# Table of density of states near the Fermi level, net spin moment per atom and work function for films that contain cobalt

The table below gives density of states near the Fermi level, net spin moment per atom and work function for 7 films that contain cobalt, all calculated with PBEsol using VASP.

| crystal | crystal structure | film | DOS within 0.2 eV of the Fermi level (states/eV per atom) | net moment per atom (μB) | work function (eV) |
|---|---|---|---|---|---|
| AlCo(11-20) | R-3m | 8.0 Å | 0.9 | 0.33 | 4.2 |
| CoCuAg2(010) | C2/m | 8.0 Å | 0.8 | 0.41 | 4.3 |
| CoRh(10-10) | R-3m | 6.0 Å | 1.7 | 1.19 | 4.7 |
| Co3CuPd2(100) | – | 8 Å, Cu at the surface | 1.1 | 1.02 | 4.5 |
| InCo2Au(100) | – | 7 Å, Co at the surface | 1.6 | 0.83 | 4.6 |
| Co4Rh(110) | I4/m | 7.9 Å | 1.3 | 1.54 | 4.3 |
| ZrCo2Sn(110) | Heusler | 8.8 Å | 0.7 | 0.20 | 4.0 |

I see a general tendency for a higher density of states near the Fermi level to go with a larger net spin moment per atom. AlCo(11-20) does not fit the trend. Compared with CoCuAg2(010), its density of states near the Fermi level is higher (0.9 states/eV per atom against 0.8 states/eV per atom), while its net spin moment per atom is smaller (0.33 μB against 0.41 μB). Net spin moment per atom ranges from 0.20 μB for ZrCo2Sn(110) up to 1.54 μB for Co4Rh(110).